Computed defect formation energy, outward shift of the neighbours and maximum shift of a host atom for a set of point defects in crystals that contain bismuth

The following table contains calculated defect formation energy, outward shift of the neighbours and maximum shift of a host atom for 15 point defects in crystals that contain bismuth. All calculations used MACE-MPA-0+D3(BJ) and were run in MACE.

| crystal | crystal structure | defect | defect formation energy (eV) | mean outward shift of neighbours (Å) | max. shift of a host atom (Å) |
|---|---|---|---|---|---|
| Bi2I5Br | Cm | Br-on-I antisite (site 1 of 3), cell of 24 atoms | -0.281 | -0.02 | 0.09 |
| SrMg2Bi2 | P-3m1 | Mg vacancy, cell of 29 atoms | 1.732 | -0.06 | 0.09 |
| Ca4BiPO | I4mm | O vacancy, cell of 34 atoms | 6.904 | 0.07 | 0.11 |
| NaLaBiI | P4/mmm | I-on-Bi antisite, cell of 32 atoms | -1.412 | 0.10 | 0.12 |
| Li2NbBiO6 | R-3 | Li vacancy, cell of 39 atoms | 4.601 | 0.07 | 0.12 |
| BiSe | P-3m1 | Bi-on-Se antisite (site 3 of 3), cell of 36 atoms | 0.143 | 0.02 | 0.13 |
| LiBiBr2Cl2 | Cmmm | Li vacancy, cell of 23 atoms | 3.695 | 0.08 | 0.14 |
| Bi5SbTe5Se | P3m1 | Te vacancy (site 1 of 5), cell of 35 atoms | 1.581 | -0.03 | 0.14 |
| Bi2SO2 | I4/mmm | Bi vacancy, cell of 24 atoms | 5.030 | 0.14 | 0.14 |
| BiSb3Te6 | R3m | Te vacancy (site 4 of 6), cell of 29 atoms | 1.408 | -0.05 | 0.14 |
| BiSbTe2Se | C2/m | Se-on-Bi antisite, cell of 30 atoms | 1.295 | -0.01 | 0.17 |
| Ba2BiSbCl2O4 | Amm2 | Bi-on-Ba antisite (site 2 of 2), cell of 30 atoms | 3.847 | -0.16 | 0.20 |
| Bi4Se3 | R-3m | Bi vacancy (next to 6 Se), cell of 27 atoms | 0.314 | 0.07 | 0.33 |
| BiI | C2/m | I vacancy (site 2 of 2), cell of 23 atoms | 0.962 | -0.40 | 0.49 |
| BiCl | C2/m | Bi vacancy (3-fold site), cell of 23 atoms | -0.440 | -0.34 | 1.89 |

The defect formation energy ranges from -1.412 eV for the I-on-Bi antisite in NaLaBiI to 6.904 eV for the O vacancy in Ca4BiPO. We find no consistent trend linking the outward shift of the neighbours to the defect formation energy among the entries listed. Averaged over the 4 crystals that contain oxygen, the defect formation energy is 5.096 eV. For the other crystals the average is 0.818 eV. The defect energies correspond to neutral defects, referenced to the pure elements for any atoms added or removed.